**Computed values for crystals of space group C2: effective electron mass, volume per atom and band gap**

I calculated the effective electron mass, volume per atom and band gap of 11 crystals of space group C2 with LDA, using the unnamed plane-wave code, and put the results in the table below.

| crystal | electron mass (mₑ) | volume per atom (Å³) | band gap (eV) |
|---|---|---|---|
| Zn2Cd4Te4SeS | 0.1 | 28.21 | 0.5 |
| Mg2ZnCd2HgTe6 | 0.1 | 31.67 | 0.9 |
| Mg5CdTe6 | 0.4 | 25.71 | 0.3 |
| ZrHf2GeO8 | 0.8 | 10.50 | 2.9 |
| LaNb2AlO8 | 1.0 | 12.38 | 3.0 |
| LaYNb2O8 | 1.3 | 12.45 | 3.5 |
| LaLuNb2O8 | 1.4 | 12.24 | 3.5 |
| LaScNb2O8 | 1.4 | 11.83 | 3.2 |
| Li2TaNbO6 | 1.4 | 11.39 | 3.7 |
| LaScTa2O8 | 1.4 | 11.87 | 3.6 |
| Li2SN2O5 | 1.6 | 10.66 | 1.2 |

With a volume per atom of 10.50 Å³ for ZrHf2GeO8 and 10.66 Å³ for Li2SN2O5, the two are close, yet the effective electron mass comes out at 0.8 mₑ and 1.6 mₑ. As a rough trend, the entries with a larger volume per atom have a smaller effective electron mass. I'd point to LaLuNb2O8 and ZrHf2GeO8 as one exception. The volume per atom is 12.24 Å³ for LaLuNb2O8 and 10.50 Å³ for ZrHf2GeO8, while the effective electron mass is 1.4 mₑ for LaLuNb2O8 and 0.8 mₑ for ZrHf2GeO8, so the effective electron mass of LaLuNb2O8 is larger despite its larger volume per atom. Averaged over the 3 crystals that contain cadmium, the effective electron mass is 0.2 mₑ. For the rest it is 1.3 mₑ.